The following table holds density and lattice parameter a of 12 crystals of space group I-43m, as computed with PET-MAD-S 1.6 in UPET. The column of mean atomic mass comes from the chemical formula alone.

\begin{tabular}{lrrr}
\hline
crystal & mean atomic mass (u) & density (g/cm³) & a (Å) \\
\hline
TaTl3Se4 & 139 & 7.276 & 7.9720 \\
NbTl3Se4 & 128 & 6.703 & 7.9703 \\
VTl3Se4 & 122 & 6.759 & 7.8381 \\
Tl3SbS4 & 108 & 6.151 & 7.7530 \\
VAg3Se4 & 86 & 6.713 & 6.9903 \\
VCu3Se4 & 70 & 6.325 & 6.6395 \\
Cu3SbS4 & 55 & 5.200 & 6.5530 \\
Na3VSe4 & 54 & 3.679 & 7.3274 \\
K3SbS4 & 46 & 2.630 & 7.7403 \\
Na3SbS4 & 40 & 2.891 & 7.1555 \\
Li3SbS4 & 34 & 2.837 & 6.8191 \\
Ca4Al6O13 & 23 & 2.586 & 8.7980 \\
\hline
\end{tabular}

The density and the mean atomic mass tend to rise together here: a higher density usually comes with a higher mean atomic mass. Not every pair follows the pattern. For VTl3Se4 and NbTl3Se4, the densities are 6.759 g/cm³ and 6.703 g/cm³, so VTl3Se4 has the higher density, yet the mean atomic masses are 122 u and 128 u, and the mean atomic mass of VTl3Se4 is the lower one. We split the table: 4 crystals contain thallium and average 6.722 g/cm³ for the density, the remaining ones 4.108 g/cm³. The density is highest for TaTl3Se4 (7.276 g/cm³) and lowest for Ca4Al6O13 (2.586 g/cm³).